For 18 crystals of three elements I computed the density of states near the Fermi level, degree of spin polarisation near the Fermi level and maximum atomic spin moment with PBEsol in GPAW. The table gives the results. The mean atomic mass is not a calculated result but follows from the formula.

| crystal | structure | mean atomic mass (u) | DOS within 0.2 eV of the Fermi level (states/eV per atom) | degree of spin polarisation (%) | max. spin moment of an atom (μB) |
|---|---|---|---|---|---|
| CrNiAs2 | P-3m1 | 65.13 | 0.779 | 6.73 | 1.8 |
| NiCuIr | P3m1 | 104.82 | 1.163 | 12.87 | 0.4 |
| MnCo2Pd | P2_1/m | 69.81 | 1.416 | 15.77 | 1.4 |
| NaMnSb | P4/nmm | 66.56 | 0.664 | 18.50 | 3.4 |
| LaMnAg2 | P4/mmm | 102.40 | 0.724 | 18.74 | 3.8 |
| ScVHg | I4mm | 98.83 | 0.943 | 22.67 | 0.6 |
| Co2PtIr | C2/m | 126.29 | 1.267 | 25.70 | 1.8 |
| Al2CoNi | P2/m | 42.90 | 0.721 | 30.95 | 0.6 |
| MnAlNi2 | Heusler | 49.83 | 0.674 | 32.81 | 3.2 |
| MnMoO4 | Cmmm | 35.81 | 0.523 | 40.40 | 2.3 |
| Co4NiRh | P3m1 | 66.22 | 1.248 | 44.96 | 1.8 |
| Al3Co4Ge | Pmmm | 48.66 | 0.520 | 49.11 | 0.4 |
| Fe2Ni2Pt | Cm | 84.83 | 0.900 | 54.48 | 2.6 |
| VW4N5 | I4/m | 85.63 | 0.543 | 55.09 | 1.7 |
| CoNiPt2 | Cm | 126.95 | 1.169 | 55.20 | 1.9 |
| Al5CoW2 | P4/mmm | 70.19 | 0.422 | 55.50 | 1.3 |
| FeCo2Ni3 | C2/m | 58.30 | 1.079 | 70.33 | 2.5 |
| FeCoNi2 | Heusler | 58.04 | 1.767 | 81.72 | 2.7 |

The mean maximum atomic spin moment is 2.8 μB for the 5 crystals that contain manganese and 1.5 μB for the remaining ones. Across these crystals, the maximum atomic spin moment shows no clear dependence on the degree of spin polarisation near the Fermi level.